This page collects the calculated formation energy, density and mean nearest-neighbour distance of 12 crystals that contain selenium, obtained with MACE-MPA-0+D3(BJ) in MACE. The mean atomic mass column is derived from the formula, not computed.

```
crystal              formation energy (eV/atom)  density (g/cm³)  mean atomic mass (u)  mean nearest-neighbour distance (Å)
Mg2Zn3Se2S3 (R3m)                         -1.00              3.8                    50                               2.3864
MgCdSe2 (P3m1)                            -0.91              4.4                    74                               2.5947
Mg3Zn3SeO5 (R32)                          -1.82              4.5                    36                               2.0155
GaInSeS (R3m)                             -0.57              4.7                    74                               2.5098
InSeBr (Pnma)                             -0.74              5.0                    91                               2.6969
Ga2Se5 (C2/m)                             -0.42              5.0                    76                               2.4367
ZnCdSe2 (P3m1)                            -0.61              5.4                    84                               2.5099
Sb2Se2S (Pnma)                            -0.31              5.4                    87                               2.6338
GaIn3Te2Se2 (P3m1)                        -0.37              5.5                   103                               2.6926
GeSn3Se8 (P2/m)                           -0.35              5.9                    88                               2.6644
Bi2Sb2Te3Se3 (C2/m)                       -0.28              7.1                   128                               2.9003
PtSnSe (P2_13)                            -0.58             10.4                   131                               2.6080
```

The density ranges from 3.8 g/cm³ for Mg2Zn3Se2S3 to 10.4 g/cm³ for PtSnSe. Where the mean atomic mass is higher, the density is usually higher too.

One exception is InSeBr compared with ZnCdSe2: a higher mean atomic mass (91 u against 84 u), but a lower density (5.0 g/cm³ against 5.4 g/cm³). Although the atoms of InSeBr are heavier, its volume per atom of 30.542 Å³ against 25.750 Å³ for ZnCdSe2 more than makes up for it, so InSeBr is the less dense of the two. Of the crystals, 3 contain magnesium. Their mean density is 4.2 g/cm³, against 6.0 g/cm³ for the others.